Maximum gap near the Fermi level and distance to the site's neighbours for a set of point defects in crystals that contain oxygen

In the table below, 12 point defects in crystals that contain oxygen are listed together with their maximum gap near the Fermi level and distance to the site's neighbours, which were calculated with r2SCAN+D4 using the unnamed code.

```
crystal,crystal structure,defect,max. gap near the Fermi level (eV),mean distance to neighbours (Å)
NaHO,P2_1/m,"Sr-doped, cell of 48 atoms",3.2,2.66
LaCuO2,R-3m,"Se-doped, cell of 32 atoms",2.5,2.08
LiO,P6_3/mmc,"Mg-doped, cell of 32 atoms",1.4,2.00
CaZn3O4,R3m,6.25% F,1.4,2.17
Ca2SiO4,I4/mmm,5% Se,4.6,2.30
Mg2SiO4,spinel,"Se-doped, cell of 28 atoms",3.0,2.12
BaCu2O2,I4_1/amd,"Ag-doped, cell of 30 atoms",1.7,2.08
Sr2Ca2BiSbO,I4mm,"As-doped, cell of 35 atoms",1.2,3.28
ZnO,wurtzite,12.5% Mg,1.6,1.96
AlAgO2,R-3m,"Hg-doped, cell of 28 atoms",1.4,2.22
BaIn2O4,P2_1/m,"Si-doped, cell of 28 atoms",2.4,1.87
Ag3SO4F,P-43m,"Na-doped, cell of 36 atoms",1.3,2.37
```

No clear relation between the distance to the site's neighbours and the maximum gap near the Fermi level is seen in this table. The largest maximum gap near the Fermi level in the table is found for Ca2SiO4 with 5% Se (4.6 eV), the smallest for As-doped Sr2Ca2BiSbO (1.2 eV).